Here we look at 15 point defects in crystals that contain rhodium. Their distance to the site's neighbours and change in volume per atom, given in the table, come from calculations with MACE-MPA-0 carried out in MACE.

| crystal | crystal structure | defect | mean distance to neighbours (Å) | change in volume (%) |
|---|---|---|---|---|
| BaRh2As2 | I4/mmm | Al-doped, cell of 25 atoms | 2.461 | −1.00 |
| Cu2RhMo | P-6m2 | 25% Mn | 2.677 | −0.81 |
| ThAlRh | P-62m | 16.7% Zn | 2.842 | −0.31 |
| NaRhO2 | R-3m | 25% Ni | 2.114 | −1.85 |
| RhO2 | rutile | 12.5% F | 2.109 | 1.98 |
| TaCo2Rh | P4/mmm | 12.5% Ni | 2.616 | −0.77 |
| Al4RhIr | P4/mmm | Mn-doped, cell of 24 atoms | 2.567 | −0.54 |
| PtRhW6 | P4/mmm | Zn-doped, cell of 32 atoms | 2.809 | −0.34 |
| Al5Rh2 | P6_3/mmc | Ni-doped, cell of 28 atoms | 2.461 | −1.29 |
| Al6Ni5Rh | P4/mmm | 8.33% Si | 2.457 | −0.74 |
| CoRh | WC type | 8.33% Pd | 2.690 | 1.32 |
| Rh3Se8 | R-3 | Ga-doped, cell of 33 atoms | 2.644 | 1.36 |
| Li8AlGa3Rh4 | P-43m | Cd-doped, cell of 32 atoms | 2.727 | 2.03 |
| RhB | NiAs type | P-doped, cell of 32 atoms | 2.274 | 1.69 |
| RhRu9 | P-6m2 | 2.78% Pd | 2.715 | 0.18 |

In this set of crystals, knowing the change in volume per atom tells us little about the distance to the site's neighbours. The distance to the site's neighbours is largest for ThAlRh with 16.7% Zn, at 2.842 Å, and smallest for RhO2 with 12.5% F, at 2.109 Å.